For 9 sulfur interstitials in crystals that contain sulfur, we calculated the defect formation energy and gap between filled and empty levels with PBE, using VASP. The results are collected in the table below.

```
crystal     crystal structure                                                                       defect  defect formation energy (eV)  gap between filled and empty levels (eV)
SiS2                    I-42d                                             S interstitial, cell of 25 atoms                           1.5                                      2.34
Sr4Se3S                 Pm-3m                                             S interstitial, cell of 33 atoms                           0.9                                      2.24
ZnS                    P6_3mc                                             S interstitial, cell of 37 atoms                           3.9                                      1.61
ZnCdSeS                  P3m1                                             S interstitial, cell of 37 atoms                           1.0                                      0.75
PbS                 rock salt                                             S interstitial, cell of 33 atoms                           2.8                                      0.43
Ge3TeSeS                   Cm  S interstitial, −1.5% biaxial strain in the (11-20) plane, cell of 25 atoms                           1.7                                      0.29
Sn2TeS3                  Ima2                                             S interstitial, cell of 25 atoms                           0.5                                      0.22
Cd3Hg2SeS4                R3m                                             S interstitial, cell of 31 atoms                           1.4                                      0.02
CoSbS                   P2_13                                             S interstitial, cell of 25 atoms                           3.3                                      0.00
```

Among these crystals, the S interstitial in SiS2 has the largest gap between filled and empty levels, 2.34 eV, and the S interstitial in CoSbS the smallest, 0.00 eV. Within this table, the gap between filled and empty levels and the defect formation energy show no clear relation. Only neutral defects are considered, and the pure elements serve as the source and sink for the exchanged atoms.